The table covers 6 chlorine-doped crystals that contain tellurium. Its columns give the distance to the site's neighbours, maximum gap near the Fermi level and change in volume per atom, as calculated with r2SCAN+D3(BJ)-ATM in the unnamed code.

| crystal | crystal structure | defect | mean distance to neighbours (Å) | max. gap near the Fermi level (eV) | change in volume (%) |
|---|---|---|---|---|---|
| Ga2TeS2 | I4_1md | Cl-doped, cell of 30 atoms | 2.83 | 1.4 | 1.2 |
| BiSbTe2Se | P-1 | Cl-doped, cell of 30 atoms | 2.96 | 0.4 | 0.0 |
| Ga4SnSb2Te | I-42m | Cl-doped, cell of 32 atoms | 2.78 | 0.3 | 0.3 |
| BeTe | zinc blende | Cl-doped, cell of 54 atoms | 2.52 | 2.2 | −0.6 |
| Zn3Cd2Te2S3 | R3m | Cl-doped, cell of 40 atoms | 2.66 | 0.8 | −0.1 |
| Sb2TeSe2 | R3m | Cl-doped, cell of 35 atoms | 3.11 | 0.5 | 1.2 |

Most crystals with a larger change in volume per atom also show a larger distance to the site's neighbours. Cl-doped Ga2TeS2 and Cl-doped BiSbTe2Se are an exception. Cl-doped Ga2TeS2 has the larger change in volume per atom (1.2 % against 0.0 %). Yet its distance to the site's neighbours is smaller, at 2.83 Å against 2.96 Å.